### Computed surface energy, electron affinity and band gap of films that contain cadmium

The table below lists 12 films that contain cadmium together with their surface energy, electron affinity and band gap, all of which were calculated with PBE in GPAW.

| crystal | crystal structure | film | surface energy (J/m²) | electron affinity (eV) | band gap (eV) |
|---|---|---|---|---|---|
| KCdCl3(010) | Pnma | 8.1 Å | 0.16 | 3.488 | 3.658 |
| CaCdAsCl(11-20) | P-6m2 | 4.7 Å | 0.21 | 2.597 | 2.185 |
| CdSe(10-10) | wurtzite | 11.4 Å | 0.24 | 4.580 | 1.127 |
| MgCdSe2(11-20) | P3m1 | 4.3 Å | 0.28 | 3.588 | 2.586 |
| ZnCd2TeSe2(11-20) | P3m1 | 6.6 Å | 0.28 | 4.026 | 1.491 |
| CdF2(111) | fluorite | 15.8 Å | 0.32 | 5.239 | 3.008 |
| Zn4CdTe4S(100) | Imm2 | 6.5 Å | 0.35 | 3.592 | 1.810 |
| Zn4CdSe4S(100) | Imm2 | 6.1 Å | 0.35 | 3.920 | 1.842 |
| MnCdS2(11-20) | R3m | 8.2 Å | 0.39 | 4.274 | 0.553 |
| Li4CdP2(11-20) | R-3m | 8.7 Å | 0.48 | 3.166 | 1.055 |
| CdSnO3(100) | C2/m | 17.4 Å | 0.74 | 6.078 | 0.772 |
| CdPdO2(110) | Pmna | 7.0 Å | 0.86 | 4.803 | 0.414 |

KCdCl3(010) stands out with a band gap of 3.658 eV, the largest in the table, while the band gap of CdPdO2(110), at 0.414 eV, is the smallest. On the whole, the surface energy and the band gap move in opposite directions: where the surface energy is higher, the band gap is mostly smaller, with some exceptions. Compare CdF2(111) with CdSe(10-10): CdF2(111) has the higher surface energy, 0.32 J/m² against 0.24 J/m², while its band gap of 3.008 eV is larger than the 1.127 eV of CdSe(10-10). A further exception is Zn4CdSe4S(100): its surface energy of 0.35 J/m² is higher than the 0.28 J/m² of ZnCd2TeSe2(11-20), yet its band gap, 1.842 eV, is larger than that of ZnCd2TeSe2(11-20), 1.491 eV.